Net spin moment per atom and mean nearest-neighbour distance of films with (11-20) faces

Below are net spin moment per atom and mean nearest-neighbour distance of 7 films with (11-20) faces. We calculated them with SIESTA at the PBE level.

```
crystal         crystal structure                    film  net moment per atom (μB)  mean nearest-neighbour distance (Å)
CdNiSe2(11-20)                R3m                   4.1 Å                     0.227                                 2.39
AlCoNi(11-20)                P3m1                   5.2 Å                     0.531                                 2.40
V2PSe(11-20)                    –   7 Å, P at the surface                     0.942                                 2.40
V2SeS(11-20)                    –   7 Å, S at the surface                     1.211                                 2.43
FeNi(11-20)               WC type                   6.2 Å                     1.790                                 2.44
KCrS2(11-20)                 R-3m                   5.4 Å                     0.583                                 2.51
VSe(11-20)                      –  7 Å, Se at the surface                     1.268                                 2.53
```

A larger mean nearest-neighbour distance mostly goes with a larger net spin moment per atom here. An example against the trend: KCrS2(11-20) has a mean nearest-neighbour distance of 2.51 Å, V2SeS(11-20) one of 2.43 Å. The net spin moment per atom of KCrS2(11-20) is 0.583 μB, which is smaller than 1.211 μB for V2SeS(11-20). FeNi(11-20) has the largest net spin moment per atom here (1.790 μB). CdNiSe2(11-20) has the smallest (0.227 μB).